### Table of electron affinity, band gap, mean nearest-neighbour distance and ionisation energy: films with (11-20) faces

The electron affinity, band gap, mean nearest-neighbour distance and ionisation energy of 6 films with (11-20) faces were computed in Quantum ESPRESSO 7.5 at the PBEsol level and are listed here.

```
crystal          crystal structure                    film  electron affinity (eV)  band gap (eV)  mean nearest-neighbour distance (Å)  ionisation energy (eV)
NaBiS2(11-20)                    –  8 Å, Bi at the surface                   3.029           1.77                               2.6275                    4.80
CdHgTeS(11-20)                P3m1                   8.7 Å                   4.455           1.02                               2.5589                    5.48
In2SbN(11-20)                  R3m                   3.9 Å                   4.003           0.96                               2.2541                    4.97
CdHgTeSe(11-20)                  –  9 Å, Se at the surface                   4.626           0.70                               2.6652                    5.33
Sc2CO(11-20)                 P-6m2                   3.8 Å                   2.598           0.25                               2.0869                    2.85
CdGeN2(11-20)                 P3m1                   6.6 Å                   4.990           0.23                               1.8995                    5.22
```

The band gap ranges from 0.23 eV for CdGeN2(11-20) to 1.77 eV for NaBiS2(11-20). In most pairs, the crystal with the larger mean nearest-neighbour distance also has the larger band gap. CdHgTeSe(11-20) and CdHgTeS(11-20) run against this tendency: CdHgTeSe(11-20) has the larger mean nearest-neighbour distance (2.6652 Å against 2.5589 Å), yet its band gap is smaller, 0.70 eV against 1.02 eV.